The following table holds the density, formation energy, minimum direct gap and lattice parameter a of 11 crystals of space group I4/mcm that contain oxygen. All values come from calculations with r2SCAN in the unnamed code.

<table>
<tr><th>crystal</th><th>density (g/cm³)</th><th>formation energy (eV/atom)</th><th>minimum direct gap (eV)</th><th>a (Å)</th></tr>
<tr><td>GaBiO3</td><td>9.43</td><td>−1.57</td><td>2.00</td><td>5.42</td></tr>
<tr><td>AlBiO3</td><td>8.81</td><td>−2.23</td><td>2.18</td><td>5.30</td></tr>
<tr><td>ScBiO3</td><td>7.72</td><td>−2.40</td><td>1.65</td><td>5.66</td></tr>
<tr><td>SrHfO3</td><td>7.63</td><td>−3.65</td><td>4.73</td><td>5.74</td></tr>
<tr><td>LuScO3</td><td>7.36</td><td>−3.55</td><td>3.54</td><td>5.55</td></tr>
<tr><td>AlInO3</td><td>6.39</td><td>−2.38</td><td>1.38</td><td>5.25</td></tr>
<tr><td>SrSnO3</td><td>6.38</td><td>−2.48</td><td>2.57</td><td>5.68</td></tr>
<tr><td>LaScO3</td><td>5.84</td><td>−3.79</td><td>3.75</td><td>5.69</td></tr>
<tr><td>AlGaO3</td><td>5.13</td><td>−2.21</td><td>1.15</td><td>5.28</td></tr>
<tr><td>SrTiO3</td><td>5.11</td><td>−3.46</td><td>2.31</td><td>5.52</td></tr>
<tr><td>YScO3</td><td>4.90</td><td>−3.67</td><td>3.52</td><td>5.58</td></tr>
</table>

In most cases a higher formation energy comes with a smaller minimum direct gap. GaBiO3 departs from this tendency. Its formation energy is higher than that of AlInO3 (−1.57 eV/atom against −2.38 eV/atom), but its minimum direct gap is larger (2.00 eV against 1.38 eV). For the 3 crystals that contain bismuth, the mean formation energy is −2.07 eV/atom, compared with −3.15 eV/atom for the rest.